In MACE 0.3.16, with MACE-MPA-0, the Young's modulus and Debye temperature were calculated for 20 crystals of two elements, and the table reports the results.

```
crystal             Young's modulus (GPa)  elastic Debye temperature (K)
AgPb3 (Cu3Au type)                     23                          96.78
LaSn4 (Cmcm)                           53                         181.64
Zn5Pt3 (Pmm2)                         102                         233.25
LuAl5 (P6/mmm)                         66                         291.20
Ge9Sn (R3m)                            90                         296.14
AuRh3 (Cu3Au type)                    235                         341.98
CoMo2 (Fmmm)                          166                         342.59
CoW7 (Im-3m)                          316                         344.25
GeO (rock salt)                       105                         372.10
Al7Ni (C2/m)                           74                         383.68
NiIr (Fd-3m)                          352                         411.26
NbMo3 (R-3m)                          271                         425.48
Co3Rh (Pmm2)                          253                         460.45
AlNi3 (Cu3Au type)                    195                         470.37
Ni5Si3 (Cmmm)                         192                         477.59
Y2O3 (Ia-3)                           163                         479.13
Si5Ge (C2/m)                          119                         491.93
VRh3 (Cu3Au type)                     371                         509.62
TiO2 (P4_2/mnm)                       265                         753.39
AlN (NiAs type)                       543                        1220.02
```

The highest Young's modulus in the table belongs to AlN (543 GPa), the lowest to AgPb3 (23 GPa). Taken over the whole table, a higher Debye temperature is mostly found together with a higher Young's modulus. The tendency does not hold for CoW7 and Si5Ge. Of the two, CoW7 has the higher Young's modulus (316 GPa against 119 GPa), while its Debye temperature is lower: 344.25 K against 491.93 K.